### Computed bulk modulus, shear modulus, Poisson's ratio and Debye temperature for crystals of space group P4/mmm that contain platinum

Using PET-OMat-S in UPET, we computed the bulk modulus, shear modulus, Poisson's ratio and Debye temperature of 9 crystals of space group P4/mmm that contain platinum. The table summarizes what came out.

```
crystal      bulk modulus (GPa)  shear modulus (GPa)  Poisson's ratio  elastic Debye temperature (K)
LaGa5Pt                      73                 44.9            0.245                          287.3
Al2PtIr                     200                 74.8            0.334                          332.3
CoPt                        152                 99.3            0.232                          349.0
Zn3PtTeSe3                   75                 32.0            0.313                          248.2
Fe6PtGe                     138                 45.1            0.353                          306.1
NiPt                        212                 84.9            0.323                          325.9
Fe2Ni2Pt5Si                 194                 57.2            0.366                          274.6
PdPtSi2                     172                  6.7            0.481                          112.9
Al6CoAg4Pt                  103                 20.2            0.408                          221.2
```

In most rows, a higher Poisson's ratio is paired with a lower Debye temperature. Treat this as a tendency, not a rule. When Al2PtIr and LaGa5Pt are compared, the tendency is reversed: Al2PtIr has the higher Poisson's ratio, 0.334 against 0.245, yet its Debye temperature is higher, 332.3 K against 287.3 K. The highest Poisson's ratio in the table belongs to PdPtSi2, and the lowest Poisson's ratio belongs to CoPt.